Volume per atom, net spin moment per atom outside the frozen 4f shells and formation energy: values for crystals of three elements

Calculations with PBE in VASP 6.6.1 supplied the volume per atom, net spin moment per atom outside the frozen 4f shells and formation energy shown below for 9 crystals of three elements. Unlike the other columns, the mean atomic mass comes from the formula rather than from the calculations.

```
crystal     structure  mean atomic mass (u)  volume per atom (Å³)  net moment per atom, without frozen 4f (μB)  formation energy (eV/atom)
Ho3MnSe6       Cmc2_1                102.36                 25.84                                         0.40                      -1.717
Li10Pr2Fe        Fmmm                 31.31                 21.10                                         0.00                       0.176
Tb2MnSb2         Cmcm                123.26                 25.29                                         0.00                      -0.708
TbCo4B         P6/mmm                 67.58                 12.37                                         0.63                      -0.296
Tm6Co6Sb17      I-43m                118.52                 23.73                                         0.00                      -0.244
DyFe4Sb12        Im-3                108.65                 22.65                                         0.06                      -0.162
NdNi2Sb2       P4/nmm                101.03                 20.04                                         0.00                      -0.638
SmCo2Si          Pnma                 74.08                 15.56                                         0.21                      -0.440
SmCrB4           Pbam                 40.93                 10.16                                         0.00                      -0.591
```

- A higher mean atomic mass generally goes with a larger volume per atom in this table, with some exceptions.
- One exception is TbCo4B: its mean atomic mass of 67.58 u is higher than the 31.31 u of Li10Pr2Fe, but its volume per atom, 12.37 Å³, is smaller than that of Li10Pr2Fe, 21.10 Å³.
- In this table the largest volume per atom belongs to Ho3MnSe6 (25.84 Å³) and the smallest to SmCrB4 (10.16 Å³).
- Averaged over the 4 crystals that contain antimony, the volume per atom is 22.93 Å³. The remaining crystals average 17.01 Å³.